# Substitution energy, change in volume per atom and distance to the site's neighbours for zinc-doped crystals

The table gives substitution energy, change in volume per atom and distance to the site's neighbours for 11 zinc-doped crystals, calculated with PET-OMAD-S in UPET.

```json
[
  {"crystal": "AlGa2P3", "crystal structure": "P3m1", "defect": "Zn-doped, cell of 24 atoms", "substitution energy (eV)": 0.9, "change in volume (%)": -0.2, "mean distance to neighbours (Å)": 2.34},
  {"crystal": "Al6As5P", "crystal structure": "Pm", "defect": "Zn-doped, cell of 24 atoms", "substitution energy (eV)": 1.0, "change in volume (%)": 0.0, "mean distance to neighbours (Å)": 2.41},
  {"crystal": "GaInAs2", "crystal structure": "P-4m2", "defect": "Zn-doped, cell of 32 atoms", "substitution energy (eV)": 0.4, "change in volume (%)": -0.2, "mean distance to neighbours (Å)": 2.46},
  {"crystal": "Ti4As3", "crystal structure": "I-43d", "defect": "Zn-doped, cell of 28 atoms", "substitution energy (eV)": 1.7, "change in volume (%)": -0.2, "mean distance to neighbours (Å)": 2.67},
  {"crystal": "TiSiGe", "crystal structure": "Fdd2", "defect": "Zn-doped, cell of 36 atoms", "substitution energy (eV)": 0.9, "change in volume (%)": 0.5, "mean distance to neighbours (Å)": 2.72},
  {"crystal": "CrAl10W", "crystal structure": "P312", "defect": "Zn-doped, cell of 36 atoms", "substitution energy (eV)": 0.5, "change in volume (%)": 0.0, "mean distance to neighbours (Å)": 2.77},
  {"crystal": "Ti2AlN", "crystal structure": "P6_3/mmc", "defect": "Zn-doped, cell of 32 atoms", "substitution energy (eV)": 0.6, "change in volume (%)": -0.1, "mean distance to neighbours (Å)": 2.89},
  {"crystal": "La3Al11", "crystal structure": "Immm", "defect": "Zn-doped, cell of 28 atoms", "substitution energy (eV)": 0.1, "change in volume (%)": -0.2, "mean distance to neighbours (Å)": 3.04},
  {"crystal": "Mg5Ge", "crystal structure": "R32", "defect": "Zn-doped, cell of 24 atoms", "substitution energy (eV)": 0.0, "change in volume (%)": -1.7, "mean distance to neighbours (Å)": 3.04},
  {"crystal": "Zr4AlCdC2", "crystal structure": "P-6m2", "defect": "Zn-doped, −0.75% biaxial strain in the (0001) plane, cell of 32 atoms", "substitution energy (eV)": 0.6, "change in volume (%)": -0.2, "mean distance to neighbours (Å)": 3.15},
  {"crystal": "Sc", "crystal structure": "fcc", "defect": "Zn-doped, cell of 27 atoms", "substitution energy (eV)": -0.2, "change in volume (%)": -1.9, "mean distance to neighbours (Å)": 3.15}
]
```

A larger distance to the site's neighbours tends to go with a lower substitution energy, though not in every case. Zn-doped Ti4As3 goes against this. Its distance to the site's neighbours is larger than that of Zn-doped AlGa2P3 (2.67 Å against 2.34 Å), yet its substitution energy is higher (1.7 eV against 0.9 eV).

Each defect is neutral, and its energy assumes that atoms come from or go to the pure elements.